## Calculated values: ionisation energy and band gap of single layers

The following 11 single layers are shown with ionisation energy and band gap. The calculations used PBE and were run in VASP. All calculations start from structures relaxed with PBEsol.

| crystal | ionisation energy (eV) | band gap (eV) |
|---|---|---|
| Hf2Se3S | 5.577 | 0.5 |
| CrBrO | 5.205 | 0.6 |
| PtSnSe3S | 5.407 | 0.8 |
| NbAgCl6 | 6.598 | 1.3 |
| GaTe | 4.949 | 1.5 |
| SnS2 | 6.738 | 1.6 |
| SbBrO | 6.363 | 1.7 |
| GaSe | 5.832 | 2.1 |
| SnBr2 | 6.345 | 2.2 |
| CdGeCl6 | 7.673 | 2.7 |
| AlClO | 7.854 | 6.0 |

Most pairs of crystals follow one pattern. The one with the larger band gap also has the higher ionisation energy. GaTe and Hf2Se3S go against this. The band gap of GaTe is larger, 1.5 eV against 0.5 eV. Yet its ionisation energy is lower, 4.949 eV against 5.577 eV.